Lattice parameter c, lattice parameter b, minimum direct gap and mean nearest-neighbour distance of crystals of space group P2

The lattice parameter c, lattice parameter b, minimum direct gap and mean nearest-neighbour distance shown here for 7 crystals of space group P2 were not measured but calculated, with PBE as implemented in SIESTA 5.4.2.

| crystal | c (Å) | b (Å) | minimum direct gap (eV) | mean nearest-neighbour distance (Å) |
|---|---|---|---|---|
| ZrSiGeO6 | 5.693 | 6.185 | 4.4 | 1.720 |
| HfSiGeO6 | 5.655 | 6.154 | 4.3 | 1.717 |
| LaLuTa2O8 | 5.401 | 5.663 | 4.1 | 2.003 |
| LuScTa2O8 | 5.199 | 5.750 | 4.0 | 1.973 |
| LuTa2AlO8 | 5.100 | 5.690 | 3.8 | 1.949 |
| CaZnW2O8 | 5.059 | 5.956 | 3.2 | 1.907 |
| MgCdW2O8 | 5.074 | 5.891 | 3.0 | 1.912 |

In most cases, a larger lattice parameter c was accompanied by a larger minimum direct gap. A comparison of MgCdW2O8 and CaZnW2O8 gave a contrary result: MgCdW2O8 had a larger lattice parameter c (5.074 Å, against 5.059 Å for CaZnW2O8), but its minimum direct gap was smaller (3.0 eV, against 3.2 eV). The minimum direct gap was largest for ZrSiGeO6, at 4.4 eV, and smallest for MgCdW2O8, at 3.0 eV.